Calculated mean nearest-neighbour distance and surface energy of films that contain arsenic

In the table below, 11 films that contain arsenic are listed together with their mean nearest-neighbour distance and surface energy, which were calculated with PET-MAD-S 1.6 using UPET 0.3.1.

| crystal | crystal structure | film | mean nearest-neighbour distance (Å) | surface energy (J/m²) |
|---|---|---|---|---|
| In3AsP2(100) | I4/mmm | 5.9 Å | 2.73 | 0.7 |
| In2SbAs(11-20) | R3m | 8.9 Å | 2.68 | 0.5 |
| SrCuAs(11-20) | P6_3/mmc | 8.4 Å | 2.58 | 1.0 |
| In6SbAs2P3(10-10) | P31m | 6.5 Å | 2.57 | 0.6 |
| TaNbAs2(010) | Imm2 | 6.9 Å | 2.56 | 2.4 |
| ZrCuSiAs(100) | P4/nmm | 9.1 Å | 2.52 | 1.8 |
| Al2Ga3SbAs4(11-20) | R3m | 6.1 Å | 2.46 | 0.7 |
| Al6As5P(10-10) | P31m | 18.1 Å | 2.42 | 0.8 |
| In3AsPN(11-20) | P3m1 | 4.0 Å | 2.30 | 0.4 |
| FeAsS(001) | P2_1/c | 10.5 Å | 2.20 | 1.2 |
| InBAs2(11-20) | R3m | 3.8 Å | 2.15 | 0.2 |

No consistent connection is found between the surface energy and the mean nearest-neighbour distance of the crystals listed. Taken together, the 5 crystals that contain indium give a mean surface energy of 0.5 J/m², the remaining ones a mean of 1.3 J/m².